**Films with (10-10) faces and their calculated mean nearest-neighbour distance, electron affinity, minimum direct gap and surface energy**

For 7 films with (10-10) faces, the table gives the mean nearest-neighbour distance, electron affinity, minimum direct gap and surface energy. These are calculated values, obtained with r2SCAN in the unnamed code.

| crystal | crystal structure | film | mean nearest-neighbour distance (Å) | electron affinity (eV) | minimum direct gap (eV) | surface energy (J/m²) |
|---|---|---|---|---|---|---|
| SiO2(10-10) | P3_121 | 5.7 Å | 1.58 | 4.8 | 4.153 | 2.17 |
| In6PN5(10-10) | P31m | 5.5 Å | 2.12 | 4.3 | 0.964 | 1.43 |
| Al3In3SbAs3P2(10-10) | P31m | 12.4 Å | 2.46 | 3.8 | 1.591 | 0.61 |
| AlCuO2(10-10) | P6_3/mmc | 12.3 Å | 1.85 | 3.1 | 2.340 | 1.15 |
| MgZnSe2(10-10) | R-3m | 5.5 Å | 2.42 | 3.9 | 1.441 | 0.43 |
| GaAs(10-10) | wurtzite | 13.8 Å | 2.42 | 3.8 | 1.257 | 0.62 |
| MgZn3Cd2O6(10-10) | P31m | 5.1 Å | 1.94 | 4.0 | 1.795 | 1.02 |

The surface energy and the mean nearest-neighbour distance tend to move in opposite directions: crystals with a higher surface energy usually have a smaller mean nearest-neighbour distance. In6PN5(10-10) and AlCuO2(10-10) go against this. Although In6PN5(10-10) has the higher surface energy of the two (1.43 J/m² and 1.15 J/m²), its mean nearest-neighbour distance of 2.12 Å is larger than the 1.85 Å of AlCuO2(10-10).